### Table of lattice parameter c, formation energy and mean nearest-neighbour distance: crystals of space group P4mm that contain nitrogen

For each of 12 crystals of space group P4mm that contain nitrogen, the table lists the lattice parameter c, formation energy and mean nearest-neighbour distance. These are computed values, obtained with PBEsol as implemented in the unnamed plane-wave code.

```
crystal	c (Å)	formation energy (eV/atom)	mean nearest-neighbour distance (Å)
V2CrWN2	7.38	-0.8053	2.00
Ta2CrWN2	7.54	-0.8779	2.12
Nb2CrWN2	7.52	-0.8895	2.10
Nb2V2CN3	8.47	-0.9705	2.05
TiVCN	8.34	-1.1376	2.06
Hf2CrWN2	7.50	-1.2143	2.14
HfTi2RuN4	8.53	-1.2775	2.08
ZrTaNb2N4	8.95	-1.3281	2.20
Hf2Nb2CN3	8.97	-1.3933	2.19
Zr2Nb2CN3	9.01	-1.4030	2.20
ZrTiNb2N4	8.78	-1.5232	2.15
ZrHf2TiN4	8.90	-1.8719	2.18
```

The largest lattice parameter c in the table belongs to Zr2Nb2CN3, at 9.01 Å. The smallest belongs to V2CrWN2, at 7.38 Å. Crystals with a larger lattice parameter c mostly have a lower formation energy. Compare Ta2CrWN2 with Hf2CrWN2. The lattice parameter c of Ta2CrWN2 is larger (7.54 Å against 7.50 Å), while its formation energy is higher (−0.8779 eV/atom against −1.2143 eV/atom), contrary to the tendency. If we separate the 4 crystals that contain chromium from the rest, their mean lattice parameter c is 7.48 Å, against 8.74 Å for the rest.